## Layer spacing and mean nearest-neighbour distance for a set of sheets that contain tellurium

The table below lists the layer spacing and mean nearest-neighbour distance of 6 sheets that contain tellurium. All values were calculated with LDA in Quantum ESPRESSO 7.5.

| crystal | form | layer spacing (Å) | mean nearest-neighbour distance (Å) |
|---|---|---|---|
| Bi2Te3 | 2 layers | 10.0075 | 3.07 |
| Sb2Te3 | 2 layers | 9.8397 | 3.00 |
| In2Te3 | 2 layers | 9.2013 | 2.90 |
| Al2TeSe | 3 layers | 8.2242 | 2.53 |
| MoTe2 | 4 layers | 6.8798 | 2.70 |
| WTeS | parallel, S over W | 6.4335 | 2.50 |

Crystals with a larger layer spacing mostly have a larger mean nearest-neighbour distance as well, though this is a tendency and not a strict rule. Compare Al2TeSe with MoTe2. Although Al2TeSe has the larger layer spacing (8.2242 Å versus 6.8798 Å), its mean nearest-neighbour distance of 2.53 Å is smaller than the 2.70 Å of MoTe2. Looking at the mean nearest-neighbour distance column, the largest value is 3.07 Å for Bi2Te3 and the smallest is 2.50 Å for WTeS.